**Single layers: maximum atomic spin moment and electron affinity**

This table records the maximum atomic spin moment and electron affinity calculated for 6 single layers. VASP was used with r2SCAN throughout. The calculations used structures previously relaxed with PBE.

```
crystal,max. spin moment of an atom (μB),electron affinity (eV)
NiPS3,1.4,4.9
CoNiBr4,2.6,5.2
CoCl2,2.6,5.4
VSeS,1.1,5.4
CrCoS2Br2,3.0,5.8
MnCl3,4.5,6.4
```

In most cases, a larger maximum atomic spin moment went with a larger electron affinity. One counterexample was CoNiBr4, whose maximum atomic spin moment of 2.6 μB was larger than that of VSeS, at 1.1 μB. Its electron affinity, 5.2 eV, was nevertheless smaller than the 5.4 eV found for VSeS.